The table below lists the density and mean nearest-neighbour distance of 9 crystals of two elements, calculated with SevenNet-0 in SevenNet. You can get the mean atomic mass from the formula alone, without any calculation of the crystal.

```
crystal	density (g/cm³)	mean atomic mass (u)	mean nearest-neighbour distance (Å)
MoO3 (P4/nmm)	4.030	36	1.827
CrB (I4_1/amd)	6.226	31	1.970
MoB (I4_1/amd)	8.451	53	2.096
Si5C (P3m1)	2.579	25	2.123
SiS2 (I-42d)	2.199	31	2.152
W2B (I4/mcm)	16.756	126	2.395
CoSn2 (I4/mcm)	8.826	99	2.741
SiSn (I-4m2)	5.488	73	2.841
ZrV (CsCl type)	6.447	71	2.876
```

The density ranges from 2.199 g/cm³ for SiS2 up to 16.756 g/cm³ for W2B. In most cases a crystal with a higher mean atomic mass than another also has a higher density. Not every pair follows this. For SiSn and MoB the mean atomic mass is 73 u and 53 u, and the density is 5.488 g/cm³ and 8.451 g/cm³, so SiSn has the higher mean atomic mass but the lower density. Density is mean atomic mass over volume per atom. For SiSn the volume per atom is 22.209 Å³ and for MoB it is 10.489 Å³, so SiSn ends up less dense even though its atoms are heavier.